Table of densities of states near the Fermi level for crystals that contain boron

This table gives the densities of states near the Fermi level of 16 crystals that contain boron. The values are results of calculations with LDA in GPAW 26.7.0. A prior relaxation with PBE provided the crystal structures. Unlike the other columns, the mean atomic mass requires no calculation. The formula determines it.

\begin{tabular}{lrr}
\hline
crystal & mean atomic mass (u) & DOS within 0.2 eV of the Fermi level (states/eV per atom) \\
\hline
Hf2Pt3Ir3B2 (P4mm) & 154.1 & 0.388 \\
Os2BSb (P2\_1) & 128.3 & 0.722 \\
Cd3Pb3B2C2 (P-6m2) & 100.4 & 0.433 \\
In2BAs3 (P3m1) & 77.5 & 0.075 \\
Cd3Sn3B2C2 (P-6m2) & 73.9 & 0.258 \\
GaB2Sb2As (P3m1) & 68.3 & 0.163 \\
LuCo3B2 (P6/mmm) & 62.2 & 0.570 \\
ZrCo3B2 (P6/mmm) & 48.3 & 0.523 \\
YCo3B2 (P6/mmm) & 47.9 & 0.574 \\
CoNiB2 (P4/mmm) & 34.8 & 0.615 \\
FeCoB2 (Amm2) & 34.1 & 0.673 \\
VB (Cmcm) & 30.9 & 0.312 \\
Sc3CoBC3 (Cm) & 30.1 & 0.459 \\
Sc3NiBC3 (Cm) & 30.1 & 0.397 \\
B2AsN (R3m) & 27.6 & 0.041 \\
TiBeB (P-6m2) & 22.6 & 0.405 \\
\hline
\end{tabular}

At the top of the range lies Os2BSb, with a density of states near the Fermi level of 0.722 states/eV per atom. At the bottom lies B2AsN, with 0.041 states/eV per atom. The table gives no sign of a clear link between the density of states near the Fermi level and the mean atomic mass. Consider the 3 crystals that contain arsenic. Their mean density of states near the Fermi level is 0.093 states/eV per atom. The remaining crystals average 0.487 states/eV per atom.